Calculated longitudinal speed of sound and Young's modulus for crystals that contain silicon

Each row is one of 13 crystals that contain silicon. The columns hold the longitudinal speed of sound and Young's modulus. We calculated them in Quantum ESPRESSO 7.5 with PBE.

```
crystal    structure  longitudinal speed of sound (km/s)  Young's modulus (GPa)
SiC           P6_3mc                               12.05                  432.0
SiC            P-6m2                               11.57                  372.5
Si5SnC6         P3m1                                9.96                  366.4
TiSiO4          Cmmm                               10.16                  358.9
Si3SnC4        P-43m                                9.29                  348.6
HfSi2SnO8      I-4m2                                7.29                  240.8
SiCO4         C222_1                                7.17                  138.6
Si7Sn          I-42m                                7.15                  133.4
SiGe            P3m1                                6.24                  133.4
Si7Pb          I-42m                                6.17                  123.8
BaSi2         P4_332                                4.86                   84.2
CaSi2         P4_332                                6.03                   54.4
PtSi        wurtzite                                3.47                   28.6
```

The Young's modulus spans a range from 28.6 GPa for PtSi to 432.0 GPa for SiC (P6_3mc). Compare the Young's modulus with the longitudinal speed of sound. On the whole, a higher Young's modulus comes with a higher longitudinal speed of sound. Si5SnC6 and TiSiO4 break the pattern. Si5SnC6 has the higher Young's modulus, at 366.4 GPa against 358.9 GPa. Its longitudinal speed of sound, 9.96 km/s, is lower than the 10.16 km/s of TiSiO4. The mean Young's modulus is 331.6 GPa for the 5 crystals that contain carbon. It is 144.7 GPa for all the others.